Band gaps of crystals of space group Pm

This table covers 7 crystals of space group Pm. The columns give band gaps, calculated with rVV10 using Quantum ESPRESSO. These calculations start from structures already relaxed with r2SCAN. The mean atomic mass column is derived from the formula alone.

```
crystal      mean atomic mass (u)  band gap (eV)
Nb2Mo2Se3S3                  71.1          0.000
Hg4SeS3                     122.2          0.000
ZrHfSiGe                     92.6          0.000
Cd4SeS3                      78.1          0.673
ScGaIn2N4                    50.0          0.875
Mg3Zn2CdO6                   34.3          1.116
Zn4SeS3                      54.6          1.642
```

Sorting by the mean atomic mass roughly sorts the crystals by the band gap in reverse. Cd4SeS3 and Nb2Mo2Se3S3 go against the tendency. The mean atomic mass is higher for Cd4SeS3, at 78.1 u against 71.1 u. Its band gap is still larger, at 0.673 eV against 0.000 eV. The band gap decreases steadily along Zn4SeS3 1.642 eV, Cd4SeS3 0.673 eV, Hg4SeS3 0.000 eV. Only one element changes, going down its group. The calculations say nothing about whether each crystal can be made. Some are only known on paper.